This memo covers 9 films that contain germanium. Their work function and density of states near the Fermi level were calculated with the unnamed plane-wave code using r2SCAN, and the results are tabulated below. Structural relaxation was carried out separately, with PBEsol, prior to these calculations.

```
crystal,crystal structure,film,work function (eV),DOS within 0.2 eV of the Fermi level (states/eV per atom)
LaTiGe2(001),Cmcm,10.4 Å,3.5,0.913
Hf3Ge2(100),P4/mbm,14.2 Å,3.9,0.677
NbCo6Ge6(10-11),P6/mmm,11.2 Å,4.9,0.635
Ti2Si3Ge(100),C2,8.4 Å,4.2,0.416
Si2Ge4Sn3C(100),Imm2,8.0 Å,4.6,0.365
NiPtGe2(010),P2_1/c,5.9 Å,4.9,0.361
NiPtSiGe(010),P2_1/m,3.5 Å,4.6,0.357
TaSi3Ge2C2(11-20),P3m1,8.4 Å,4.7,0.272
Si5Ge4C(11-20),R3m,7.5 Å,5.0,0.218
```

There is a general tendency for the work function to be smaller where the density of states near the Fermi level is higher. This does not hold for every pair. NbCo6Ge6(10-11) has the higher density of states near the Fermi level (0.635 states/eV per atom against 0.357 states/eV per atom for NiPtSiGe(010)), yet its work function is larger: 4.9 eV against 4.6 eV.

The largest work function belongs to Si5Ge4C(11-20) (5.0 eV) and the smallest to LaTiGe2(001) (3.5 eV). Averaged over the 3 crystals that contain carbon, the work function is 4.8 eV. For the others the mean is 4.3 eV.